For 20 crystals of four elements, the band gap and mean nearest-neighbour distance were calculated with rSCAN in VASP 6.6.1 and are given in the table. The mean atomic mass is fixed by the formula of each crystal.

| crystal | structure | band gap (eV) | mean atomic mass (u) | mean nearest-neighbour distance (Å) |
|---|---|---|---|---|
| Al3In2Sb4P | R3m | 0.00 | 82.9 | 2.620 |
| YNi2B2C | I4/mmm | 0.00 | 40.0 | 1.851 |
| V3GeSnC3 | Pmm2 | 0.00 | 47.5 | 2.030 |
| ReWMoO9 | P3m1 | 0.00 | 50.8 | 1.872 |
| GeBiSbSe4 | I-4m2 | 0.00 | 102.8 | 2.843 |
| WMoAs2P2 | Cm | 0.00 | 81.9 | 2.352 |
| Ti3Ta2Nb2N7 | R3m | 0.00 | 56.4 | 2.148 |
| VMnAlCo | F-43m | 0.22 | 47.9 | 2.461 |
| NaLaTi2S6 | Amm2 | 0.33 | 45.0 | 2.427 |
| AlIn2Sb2As | I-4m2 | 0.41 | 95.8 | 2.677 |
| NbVAg2O6 | Fm-3m | 0.59 | 45.6 | 2.058 |
| Al2GaIn2Sb5 | Cm | 0.71 | 96.2 | 2.702 |
| AlGaAg2O4 | C2/m | 0.76 | 47.1 | 2.068 |
| BaSr3Sb2O | I4mm | 1.09 | 94.2 | 2.923 |
| ZrTiSn2O6 | P4mm | 1.78 | 47.3 | 1.993 |
| Ba2ZrTiO6 | P4mm | 2.81 | 51.0 | 2.144 |
| Zr2GeSnO8 | Cmm2 | 3.13 | 41.8 | 1.979 |
| YScTa2O8 | P2 | 4.67 | 52.0 | 1.966 |
| TiSi2GeO8 | P3m1 | 4.92 | 25.4 | 1.658 |
| Li2AlGaO4 | C2/m | 5.67 | 21.8 | 1.967 |

Of all entries, BaSr3Sb2O has the largest mean nearest-neighbour distance (2.923 Å) and TiSi2GeO8 the smallest mean nearest-neighbour distance (1.658 Å). In general, the mean atomic mass is higher where the mean nearest-neighbour distance is larger. Compared with YScTa2O8, NaLaTi2S6 goes against the tendency. Its mean nearest-neighbour distance is larger (2.427 Å against 1.966 Å), but its mean atomic mass is lower (45.0 u against 52.0 u). Another exception concerns NbVAg2O6 and ReWMoO9. The mean nearest-neighbour distance of NbVAg2O6 is larger (2.058 Å against 1.872 Å), but its mean atomic mass is lower (45.6 u against 50.8 u for ReWMoO9).